**Point defects in crystals that contain platinum: computed defect formation energy and density of states near the Fermi level**

The table lists defect formation energy and density of states near the Fermi level for 9 point defects in crystals that contain platinum, calculated at the rev-vdW-DF2 level with VASP 6.6.1.

<table>
<tr><th>crystal</th><th>crystal structure</th><th>defect</th><th>defect formation energy (eV)</th><th>DOS within 0.4 eV of the Fermi level (states/eV per atom)</th></tr>
<tr><td>PtPBr</td><td>P3m1</td><td>Pt-on-Br antisite, cell of 27 atoms</td><td>2.10</td><td>0.185</td></tr>
<tr><td>PtTeSe</td><td>P-3m1</td><td>Se vacancy, cell of 23 atoms</td><td>1.72</td><td>0.388</td></tr>
<tr><td>TiPtS4</td><td>P-3m1</td><td>Pt interstitial, cell of 25 atoms</td><td>0.83</td><td>0.365</td></tr>
<tr><td>PtMoTeSe3</td><td>P3m1</td><td>Te-on-Pt antisite, cell of 24 atoms</td><td>0.56</td><td>0.441</td></tr>
<tr><td>PtWTeS3</td><td>P3m1</td><td>Pt interstitial, cell of 25 atoms</td><td>0.36</td><td>0.417</td></tr>
<tr><td>Pt3TeSe4S</td><td>Cm</td><td>Te-on-Se antisite (site 4 of 4), cell of 27 atoms</td><td>0.32</td><td>0.287</td></tr>
<tr><td>TaPtSe4</td><td>P-3m1</td><td>Ta interstitial, cell of 25 atoms</td><td>0.25</td><td>0.445</td></tr>
<tr><td>Pt2SnSe6</td><td>P-3m1</td><td>O interstitial, cell of 37 atoms</td><td>-0.55</td><td>0.212</td></tr>
<tr><td>TaPtSnS6</td><td>P3m1</td><td>O interstitial, cell of 37 atoms</td><td>-0.72</td><td>0.208</td></tr>
</table>

Sorting by defect formation energy does not bring the densities of states near the Fermi level into any clear order. The defect formation energy ranges from -0.72 eV for the O interstitial in TaPtSnS6 to 2.10 eV for the Pt-on-Br antisite in PtPBr.

Defect energies are given for neutral defects, with atoms exchanged with the pure elements.